**Calculated maximum atomic spin moment, maximum gap near the Fermi level and change in volume per atom of point defects in crystals that contain tin**

Below are 10 point defects in crystals that contain tin with their maximum atomic spin moment, maximum gap near the Fermi level and change in volume per atom. Every value comes from a PBE calculation in the unnamed plane-wave code.

| crystal | crystal structure | defect | max. spin moment of an atom (μB) | max. gap near the Fermi level (eV) | change in volume (%) |
|---|---|---|---|---|---|
| Na2CoSnO4 | C2/m | Sb-doped, cell of 32 atoms | 2.303 | 0.247 | 4.66 |
| Cs2SnI3Br3 | Fmm2 | Se-doped, cell of 36 atoms | 0.383 | 0.359 | 0.57 |
| SnSe2 | I-42d | As-doped, cell of 30 atoms | 0.401 | 0.551 | −1.74 |
| MgCdSn2O6 | R3 | Bi-doped, cell of 40 atoms | 0.126 | 0.739 | 1.90 |
| Hf2TiSnO8 | P2 | As-doped, cell of 48 atoms | 0.269 | 0.811 | 1.94 |
| HfSn3O8 | C2/m | 4.17% N | 0.692 | 1.052 | 0.63 |
| MgZnSn4O10 | Amm2 | In-doped, cell of 48 atoms | 0.128 | 1.204 | 0.33 |
| CdSnF6 | R-3 | Bi-doped, +3% biaxial strain in the (0001) plane, cell of 32 atoms | 0.126 | 2.519 | 1.56 |
| Mg2SnO4 | Imma | Ga-doped, cell of 28 atoms | 0.160 | 2.626 | −1.90 |
| GeSnP4O14 | P1 | 12.5% Si | 0.132 | 3.865 | 1.90 |

Knowing the change in volume per atom of a crystal here says little about its maximum gap near the Fermi level.